### Worked example: density and volume per atom of crystals of two elements

Let us work through a set of 16 crystals of two elements. Their density and volume per atom were calculated with the unnamed plane-wave code at the PBE level and are listed below. The mean atomic mass needs no calculation of the electronic structure. The formula is enough to give it.

\begin{tabular}{lrrr}
\hline
crystal & density (g/cm³) & mean atomic mass (u) & volume per atom (Å³) \\
\hline
Bi2Te (I4/mmm) & 7.5 & 181.9 & 40.2 \\
Bi2Te (P4\_2/nmc) & 8.1 & 181.9 & 37.4 \\
Re2Sb (Pnnm) & 16.2 & 164.7 & 16.9 \\
Ta2Sn (CdI2 type) & 13.7 & 160.2 & 19.4 \\
TaAs (WC type) & 12.1 & 127.9 & 17.6 \\
Ba8H (Fm-3m) & 3.7 & 122.2 & 54.5 \\
PtS (NiAs type) & 11.2 & 113.6 & 16.9 \\
Ru2Mo (antifluorite) & 9.7 & 99.4 & 17.0 \\
YCu (rock salt) & 5.3 & 76.2 & 23.8 \\
Ga2As (P-6m2) & 5.3 & 71.5 & 22.3 \\
MgGe2 (R-3m) & 4.4 & 56.5 & 21.5 \\
KCl (zinc blende) & 1.4 & 37.3 & 44.1 \\
Si5C3 (P3m1) & 3.0 & 22.1 & 12.0 \\
CaH (NiAs type) & 2.0 & 20.5 & 17.3 \\
Be4C (I422) & 2.1 & 9.6 & 7.5 \\
Li4C (I4/mmm) & 1.0 & 8.0 & 13.4 \\
\hline
\end{tabular}

Comparing the columns, crystals with a higher density mostly have a higher mean atomic mass as well. Compare TaAs and Bi2Te (I4/mmm). TaAs has the higher density, 12.1 g/cm³ against 7.5 g/cm³. But its mean atomic mass, 127.9 u, is lower than the 181.9 u of Bi2Te (I4/mmm). Why is Bi2Te (I4/mmm) less dense than TaAs when its atoms are heavier? Its volume per atom of 40.2 Å³ is enough larger than the 17.6 Å³ of TaAs to outweigh the extra mass. The 3 crystals that contain carbon have a mean density of 2.0 g/cm³. For the others, the mean is 7.7 g/cm³. Of all the crystals listed, Re2Sb has the highest density, 16.2 g/cm³, while Li4C has the lowest, 1.0 g/cm³.